# Electron affinity, ionisation energy and minimum direct gap computed for a set of films with (0001) faces

We calculated electron affinity, ionisation energy and minimum direct gap for 8 films with (0001) faces. All values come from HSEsol calculations carried out in VASP. All crystals were first relaxed with r2SCAN, and the calculations were then performed on the relaxed structures.

```
crystal,crystal structure,film,electron affinity (eV),ionisation energy (eV),minimum direct gap (eV)
Na3Bi(0001),P6_3/mmc,19.2 Å,2.8,3.19,0.412
C(0001),P6_3/mmc,"16.5 Å, H-capped",0.8,3.92,3.116
Ge(0001),P6_3/mmc,"20.0 Å, H-capped",3.8,4.59,0.758
Te(0001),P3_121,6.0 Å,5.6,6.10,1.133
ScInO3(0001),R-3,4.8 Å,2.8,6.35,3.546
Sn3N4(0001),P6_3/m,8.6 Å,5.5,6.49,0.952
Y2O3(0001),P-3m1,17.4 Å,1.8,7.42,5.637
GeO2(0001),P3_221,9.5 Å,4.2,9.60,5.489
```

The minimum direct gap ranges from 0.412 eV for Na3Bi(0001) to 5.637 eV for Y2O3(0001). As a rule, though not without exceptions, the minimum direct gap is larger for crystals whose ionisation energy is higher.

A departure from this pattern is seen for Sn3N4(0001) and C(0001). Their ionisation energies are 6.49 eV and 3.92 eV, so Sn3N4(0001) has the higher ionisation energy, but the minimum direct gaps are 0.952 eV and 3.116 eV, so the minimum direct gap of Sn3N4(0001) is smaller. Among the 3 crystals that contain oxygen, the minimum direct gap averages 4.891 eV. For the remaining crystals, the average is 1.274 eV.